This table holds calculated values of the volume per atom and maximum zone-centre phonon frequency without LO shift for 12 crystals of space group Pm-3. The calculations were done in VASP at the PBEsol level.

```
crystal    volume per atom (Å³)  max. phonon at Γ, no LO shift (cm⁻¹)
Nb6BiSb                  18.303                                   239
Ta6GeSn                  17.517                                   198
Cr6CdGe                  12.413                                   303
NaScPd6O8                11.474                                   614
AlPtMo6                  15.084                                   338
Ti7Ir                    15.760                                   303
IrMo7                    15.316                                   288
Ta6SiGe                  16.549                                   251
Cr6InSi                  12.275                                   382
NiRuMo6                  14.600                                   289
Ta7Ir                    17.341                                   243
V6PdPt                   13.414                                   285
```

There is a general tendency for the maximum zone-centre phonon frequency without LO shift to be lower in crystals whose volume per atom is larger. An exception appears with Ti7Ir and V6PdPt. The maximum zone-centre phonon frequency without LO shift of Ti7Ir is higher (303 cm⁻¹, against 285 cm⁻¹ for V6PdPt), even though Ti7Ir has the larger volume per atom (15.760 Å³, against 13.414 Å³).